Worked example: minimum direct gaps of crystals that contain cadmium

Here are 7 crystals that contain cadmium together with their minimum direct gaps. These values are calculated, not measured: the method is PW91, and the program is VASP 6.6.1. The structures used here were relaxed beforehand with PBEsol. Unlike the other columns, the mean atomic mass was not calculated with the method above but worked out from the formula.

```
crystal,structure,mean atomic mass (u),minimum direct gap (eV)
Ti2ZnCdO6,R3,37,3.14
ZnCdSe2,P3m1,84,0.75
CdHgS2,P3m1,94,0.26
Zn6Cd2SeS7,P3m1,58,1.40
CdAs,Pbca,94,0.38
ZnCdTe2,I-42d,108,0.98
ZnCdSeS,R3m,72,1.20
```

Reading down the minimum direct gap column, Ti2ZnCdO6 has the largest value at 3.14 eV, and CdHgS2 has the smallest at 0.26 eV. Here the two properties run against each other: where the mean atomic mass is higher, the minimum direct gap is usually smaller. Compare ZnCdTe2 and CdHgS2. ZnCdTe2 has the higher mean atomic mass, 108 u against 94 u. But its minimum direct gap, 0.98 eV, is larger than the 0.26 eV of CdHgS2.